**Values of effective hole mass and effective electron mass in crystals that contain oxygen**

Here are 8 crystals that contain oxygen with their effective hole mass and effective electron mass. The values were calculated with LDA, using GPAW 26.7.0. The structures were not relaxed with the same method. That step had been done with PBE beforehand. Only the mean atomic mass is not a calculated value here. It is taken from the formula of each crystal. One caution: a calculation of this kind does not show that a crystal can be made. Some of the ones here exist only on paper.

```json
[
  {"crystal": "Li2NbBiO6 (R-3)", "hole mass (mₑ)": 2.2, "mean atomic mass (u)": 41, "electron mass (mₑ)": 0.7},
  {"crystal": "Ba2ZrTiO6 (Fm-3m)", "hole mass (mₑ)": 1.2, "mean atomic mass (u)": 51, "electron mass (mₑ)": 0.6},
  {"crystal": "Nb2O5 (Pmm2)", "hole mass (mₑ)": 1.9, "mean atomic mass (u)": 38, "electron mass (mₑ)": 0.6},
  {"crystal": "ScBi3Se2O4 (Amm2)", "hole mass (mₑ)": 0.7, "mean atomic mass (u)": 89, "electron mass (mₑ)": 0.5},
  {"crystal": "ScBiSeO2 (Cmcm)", "hole mass (mₑ)": 0.5, "mean atomic mass (u)": 73, "electron mass (mₑ)": 0.5},
  {"crystal": "ScInO3 (R3c)", "hole mass (mₑ)": 1.7, "mean atomic mass (u)": 42, "electron mass (mₑ)": 0.4},
  {"crystal": "AlGaO3 (R3c)", "hole mass (mₑ)": 1.5, "mean atomic mass (u)": 29, "electron mass (mₑ)": 0.3},
  {"crystal": "Ba2TiSnO6 (P4/mmm)", "hole mass (mₑ)": 1.3, "mean atomic mass (u)": 54, "electron mass (mₑ)": 0.3}
]
```

The effective hole mass is largest for Li2NbBiO6 (2.2 mₑ) and smallest for ScBiSeO2 (0.5 mₑ). The mean atomic mass and the effective hole mass mostly move in opposite directions here, with a higher mean atomic mass usually meaning a smaller effective hole mass. Compare Li2NbBiO6 with AlGaO3: the mean atomic mass is 41 u for Li2NbBiO6 and 29 u for AlGaO3, so Li2NbBiO6 has the higher mean atomic mass. Even so, its effective hole mass of 2.2 mₑ is larger than the 1.5 mₑ of AlGaO3. The 3 crystals that contain scandium have a mean effective hole mass of 1.0 mₑ, the others one of 1.6 mₑ.